### Crystals that contain oxygen: minimum optical phonon frequency, volume per atom, maximum zone-centre phonon frequency without LO shift and density

For 11 crystals that contain oxygen, we calculated minimum optical phonon frequency, volume per atom, maximum zone-centre phonon frequency without LO shift and density with PET-OMat-S, using UPET. The results are given in the following table.

\begin{tabular}{lrrrrr}
\hline
crystal & structure & min. optical phonon at Γ (cm⁻¹) & volume per atom (Å³) & max. phonon at Γ, no LO shift (cm⁻¹) & density (g/cm³) \\
\hline
Ca3VPO7 & I4mm & -500.62 & 11.6 & 901.7 & 3.8 \\
AlRuSb2O6 & C2/m & -322.72 & 12.2 & 714.7 & 6.4 \\
La3Al2BiO9 & P4/mmm & -294.55 & 13.4 & 802.0 & 6.8 \\
CO2 & P6\_222 & -245.01 & 8.3 & 1209.3 & 2.9 \\
Ba2La2CdO6 & I4/mmm & -144.34 & 19.3 & 719.7 & 5.9 \\
Hf2TiVO8 & P-4m2 & -141.23 & 10.6 & 678.1 & 7.6 \\
Sr2NbVO6 & P4/mmm & -97.28 & 13.1 & 761.8 & 5.3 \\
ZrSi3O8 & Cmmm & -79.35 & 9.3 & 878.7 & 4.5 \\
TaNb3O8 & Cmmm & 33.15 & 12.2 & 702.3 & 6.6 \\
Ba2HfTiO6 & Fm-3m & 107.56 & 13.9 & 751.3 & 7.1 \\
CrInO3 & R3c & 141.32 & 11.5 & 612.1 & 6.2 \\
\hline
\end{tabular}

The maximum zone-centre phonon frequency without LO shift and the density tend to move in opposite directions: a higher maximum zone-centre phonon frequency without LO shift usually comes with a lower density. Not every pair follows the rule. For Ba2HfTiO6 the maximum zone-centre phonon frequency without LO shift is 751.3 cm⁻¹ and for CrInO3 it is 612.1 cm⁻¹, yet the density of Ba2HfTiO6 (7.1 g/cm³) is higher than that of CrInO3 (6.2 g/cm³).

A further exception appears for La3Al2BiO9 and Ba2La2CdO6. Here La3Al2BiO9 has a higher maximum zone-centre phonon frequency without LO shift, 802.0 cm⁻¹ compared with 719.7 cm⁻¹, but a density that is higher, 6.8 g/cm³ compared with 5.9 g/cm³. At the upper end of the density column stands Hf2TiVO8 with 7.6 g/cm³. At the lower end stands CO2 with 2.9 g/cm³. When reading the phonon table, treat each negative frequency as an imaginary one. A structure with an imaginary frequency is not stable in this form.